Minimum direct gaps: calculated values for crystals that contain sulfur

The table lists the minimum direct gaps of 9 crystals that contain sulfur, calculated with PW91 in Elk. The crystal structures were relaxed beforehand with PBEsol. Unlike the calculated properties, the mean atomic mass requires nothing beyond the formula.

```
crystal,structure,minimum direct gap (eV),mean atomic mass (u)
BaCu2S2,I4/mmm,0.5,66
CdS,zinc blende,1.1,72
CdS,wurtzite,1.2,72
ZnS,zinc blende,2.2,49
Li2LuBiS4,C2/m,2.4,66
Li2YBiS4,C2/m,2.5,55
KYS2,R-3m,3.0,48
CaS,rock salt,3.1,36
MgS,rock salt,3.8,28
```

As a rule, a larger minimum direct gap goes with a lower mean atomic mass, though not in every case. Compare CdS (wurtzite) (minimum direct gap 1.2 eV, mean atomic mass 72 u) with BaCu2S2 (minimum direct gap 0.5 eV, mean atomic mass 66 u). The minimum direct gap is larger for CdS (wurtzite), but the mean atomic mass is higher, contrary to the tendency. No crystal in the table exceeds the minimum direct gap of MgS, which is 3.8 eV, and none falls below that of BaCu2S2, which is 0.5 eV.